The table lists 7 point defects in crystals that contain antimony with their distance to the site's neighbours and change in volume per atom. All values were calculated with PBEsol in VASP.

| crystal | crystal structure | defect | mean distance to neighbours (Å) | change in volume (%) |
|---|---|---|---|---|
| AlGa3Sb4 | Amm2 | Sn-doped, cell of 32 atoms | 2.61 | 0.0 |
| InSb | zinc blende | 12.5% Hg | 2.77 | −0.9 |
| MgSnSb2 | R3m | 25% Cu | 2.51 | −4.4 |
| Ba2AgSb | Heusler | Se-doped, cell of 32 atoms | 3.49 | −1.2 |
| Ga2SbAs | R3m | P-doped, cell of 28 atoms | 2.42 | −0.9 |
| Ga2In3Sb4As | R3m | 16.7% Pb | 2.95 | 1.8 |
| Ga3SbP2 | P3m1 | 25% Te | 2.70 | 0.9 |

In this table, the distance to the site's neighbours and the change in volume per atom show no clear relation. The distance to the site's neighbours is largest for Se-doped Ba2AgSb (3.49 Å) and smallest for P-doped Ga2SbAs (2.42 Å).